# Degree of spin polarisation near the Fermi level, density of states near the Fermi level and maximum atomic spin moment for a set of crystals of space group C2/m

The table below lists degree of spin polarisation near the Fermi level, density of states near the Fermi level and maximum atomic spin moment for 8 crystals of space group C2/m. All values were calculated with r2SCAN in VASP. We used structures previously relaxed at the PBEsol level.

| crystal | degree of spin polarisation (%) | DOS within 0.2 eV of the Fermi level (states/eV per atom) | max. spin moment of an atom (μB) |
|---|---|---|---|
| ScFe2BiO6 | 30.39 | 0.323 | 2.68 |
| RuSnPb2O6 | 99.83 | 0.332 | 1.42 |
| CaZrMn4Si4 | 22.49 | 0.495 | 2.45 |
| FeCo3Si2 | 36.39 | 0.497 | 2.91 |
| Fe6Ru | 2.05 | 0.674 | 2.69 |
| Co5Ru | 46.94 | 0.779 | 1.93 |
| Co5Rh | 67.74 | 0.848 | 1.95 |
| Mn2Fe3 | 56.77 | 0.963 | 2.43 |

As a general tendency, the maximum atomic spin moment is smaller in crystals whose degree of spin polarisation near the Fermi level is higher. FeCo3Si2 and CaZrMn4Si4 go against this trend: FeCo3Si2 has the higher degree of spin polarisation near the Fermi level of the two (36.39 % against 22.49 %), yet its maximum atomic spin moment is larger (2.91 μB against 2.45 μB).